**Films that contain arsenic: calculated band gap and mean nearest-neighbour distance**

This memo reports the band gap and mean nearest-neighbour distance of 12 films that contain arsenic. All values were calculated with PBE using VASP.

| crystal | crystal structure | film | band gap (eV) | mean nearest-neighbour distance (Å) |
|---|---|---|---|---|
| GaInAsN(11-20) | P3m1 | 3.7 Å | 1.289 | 2.0961 |
| GaIn2As2N(100) | I-4m2 | 4.0 Å | 0.251 | 2.2775 |
| Ga4As3P(11-20) | R3m | 4.0 Å | 1.613 | 2.3889 |
| Al3GaAs3P(11-20) | R3m | 8.0 Å | 1.177 | 2.4198 |
| AlGa2InAs4(11-20) | R3m | 4.1 Å | 1.688 | 2.4548 |
| BaNi2As2(001) | C2/m | 4.0 Å | 0.000 | 2.4622 |
| Al5SbAs3P(010) | Imm2 | 6.1 Å | 0.000 | 2.4645 |
| AlGa2As3(010) | Imm2 | 6.1 Å | 0.356 | 2.4742 |
| In3AsP2(010) | Imm2 | 19.2 Å | 0.562 | 2.5843 |
| BaRu2As2(101) | I4/mmm | 7.9 Å | 0.000 | 2.6178 |
| NbMoAs4(100) | C2/m | 4.2 Å | 0.000 | 2.6366 |
| YScAs2(001) | – | 12 Å, Sc at the surface | 0.000 | 2.7799 |

The mean nearest-neighbour distance ranges from 2.0961 Å for GaInAsN(11-20) to 2.7799 Å for YScAs2(001). The band gap tends to decrease as the mean nearest-neighbour distance increases. Crystals whose mean nearest-neighbour distance is larger mostly show a smaller band gap. The tendency is not followed by AlGa2InAs4(11-20) and GaIn2As2N(100). Here AlGa2InAs4(11-20) has the larger mean nearest-neighbour distance, 2.4548 Å compared with 2.2775 Å, while its band gap of 1.688 eV is larger than the value of 0.251 eV for GaIn2As2N(100). The results for In3AsP2(010) and BaNi2As2(001) do not follow the tendency either. In3AsP2(010) shows the larger mean nearest-neighbour distance of the two (2.5843 Å compared with 2.4622 Å), whereas its band gap, at 0.562 eV, is larger than the value of 0.000 eV obtained for BaNi2As2(001). For AlGa2InAs4(11-20) and BaNi2As2(001), the mean nearest-neighbour distance differs only slightly (2.4548 Å against 2.4622 Å), whereas the band gap differs markedly (1.688 eV against 0.000 eV).